**A survey of elastic constant C12 and mean nearest-neighbour distance in crystals of space group R-3m that contain tin**

The table summarizes PBEsol results from the unnamed code for the elastic constant C12 and mean nearest-neighbour distance of 9 crystals of space group R-3m that contain tin.

| crystal | C12 (GPa) | mean nearest-neighbour distance (Å) |
|---|---|---|
| Sn2TeS3 | 24.3 | 2.6393 |
| Mg3Sn2S2 | 25.3 | 2.6343 |
| AgSnBi | 35.8 | 2.8234 |
| SiSn | 37.7 | 2.5397 |
| MgSn3C4N8 | 40.6 | 1.5299 |
| CuAgSn | 79.2 | 2.5792 |
| PtSnO2 | 92.2 | 2.0620 |
| SnN3 | 107.2 | 1.6733 |
| Mg3ZnSn2O8 | 111.5 | 2.0062 |

- At one end of the range sits Mg3ZnSn2O8, with an elastic constant C12 of 111.5 GPa. At the other end is Sn2TeS3, with 24.3 GPa.
- Broadly, crystals with a larger mean nearest-neighbour distance tend to have a lower elastic constant C12.
- PtSnO2 does not fit this tendency: its mean nearest-neighbour distance is larger than that of MgSn3C4N8 (2.0620 Å against 1.5299 Å), yet its elastic constant C12 is higher (92.2 GPa against 40.6 GPa).
- The mean nearest-neighbour distance of SiSn, 2.5397 Å, is close to that of CuAgSn, 2.5792 Å. Their elastic constant C12 values, however, are clearly apart (37.7 GPa for SiSn and 79.2 GPa for CuAgSn).